The table lists the net spin moment per atom, density and volume per atom of 9 crystals of four elements, calculated with PBEsol in VASP. Mean atomic masses are obtained from the formulas, independently of any calculation.

```
crystal               net moment per atom (μB)  mean atomic mass (u)  density (g/cm³)  volume per atom (Å³)
BaNi2P2O8 (R-3)                           0.00                    34            4.842                 11.73
HfCo5NiGe6 (Cmm2)                         0.03                    74            9.687                 12.76
Mg3CdCu4O8 (Pm)                           0.06                    35            4.923                 11.96
Hf2TiVO8 (C222)                           0.08                    49            6.521                 12.39
Mg14MnCuO16 (P4/mmm)                      0.13                    22            3.947                  9.40
HfNbV2O8 (C222)                           0.25                    42            5.732                 12.10
KEuNi2As2 (P-3m1)                         0.96                    76            5.975                 21.23
MnFe2Pd5Pt4 (Pmmm)                        1.08                   123           14.400                 14.21
Fe2Ni2PdPt3 (Pmm2)                        1.14                   115           14.578                 13.11
```

In most cases, a crystal whose mean atomic mass is higher also has a larger net spin moment per atom. HfCo5NiGe6 and Mg14MnCuO16 run against this tendency. HfCo5NiGe6 has the higher mean atomic mass, 74 u against 22 u, but its net spin moment per atom, 0.03 μB, is smaller than the 0.13 μB of Mg14MnCuO16. Of the crystals in the table, 5 contain oxygen. Their mean net spin moment per atom is 0.10 μB, against 0.80 μB for the remaining ones.